For 12 crystals of space group I4/m that contain tungsten, the band gap, density and lattice parameter a were calculated at the r2SCAN level using VASP 6.6.1. The results are collected in the following table. The mean atomic mass column is derived from the formula of each crystal, not calculated.

| crystal | band gap (eV) | density (g/cm³) | mean atomic mass (u) | a (Å) |
|---|---|---|---|---|
| Au4W | 0.00 | 18.939 | 194.3 | 6.39 |
| Ca2NiWO6 | 1.88 | 6.035 | 41.9 | 5.42 |
| Sr2CuWO6 | 0.00 | 6.894 | 51.9 | 5.39 |
| Sr2CoWO6 | 0.26 | 6.878 | 51.4 | 5.51 |
| Ni4W | 0.00 | 12.214 | 83.7 | 5.69 |
| NiWPb2O6 | 2.25 | 9.967 | 75.3 | 5.59 |
| Ba2CaWO6 | 3.32 | 6.619 | 59.5 | 5.94 |
| Ba2WPbO6 | 2.36 | 7.830 | 76.2 | 6.06 |
| Sr2NiWO6 | 2.24 | 6.949 | 51.4 | 5.56 |
| ZrW4N5 | 0.00 | 13.807 | 89.7 | 6.97 |
| CaWPb2O6 | 2.42 | 8.611 | 73.4 | 5.80 |
| Sr2CaWO6 | 3.47 | 5.896 | 49.5 | 5.77 |

Crystals with a higher mean atomic mass tend to have a larger lattice parameter a as well. The trend does not hold for every pair. Sr2CuWO6 has the higher mean atomic mass (51.9 u against 49.5 u), yet its lattice parameter a is smaller than that of Sr2CaWO6 (5.39 Å against 5.77 Å). Of all entries, ZrW4N5 has the largest lattice parameter a (6.97 Å) and Sr2CuWO6 the smallest (5.39 Å).